The values in the table were not taken from experiment but calculated with PBEsol in Quantum ESPRESSO: they gave the formation energies of 12 crystals of four elements. Unlike the other columns, the mean atomic mass was not calculated but taken from the chemical formula. Whether all of these crystals can actually be made was not settled by the calculations, and some of them exist only on paper.

| crystal | formation energy (eV/atom) | mean atomic mass (u) |
|---|---|---|
| Li2MnFeO4 (P2) | -1.76 | 24 |
| Al5AsP2N2 (I-4m2) | -0.63 | 30 |
| Zn4SiSnO8 (C2/m) | -1.77 | 38 |
| YSc4InN6 (P2/m) | -1.65 | 39 |
| TiVMoN3 (P3m1) | -1.18 | 39 |
| MgAg2GeS4 (Ama2) | -0.54 | 55 |
| TiNb5Cr2C4 (Pm) | -0.45 | 55 |
| Li2InPTe (P4/mmm) | -0.48 | 57 |
| AlGa2In3P6 (P3m1) | -0.29 | 58 |
| Zr3Hf3C4N2 (P321) | -1.16 | 74 |
| LiReBiSb (I4/mmm) | 0.30 | 131 |
| CaHfAu2Sn4 (P4/mmm) | -0.39 | 136 |

The highest formation energy in the table belonged to LiReBiSb, at 0.30 eV/atom, while Zn4SiSnO8 had the lowest formation energy, at -1.77 eV/atom. When the crystals were compared by formation energy and by mean atomic mass, a higher formation energy was mostly matched by a higher mean atomic mass. For TiNb5Cr2C4 compared with Zr3Hf3C4N2, the tendency was reversed. The formation energy was -0.45 eV/atom against -1.16 eV/atom, while the mean atomic mass was 55 u against 74 u, so TiNb5Cr2C4 had the higher formation energy and still the lower mean atomic mass.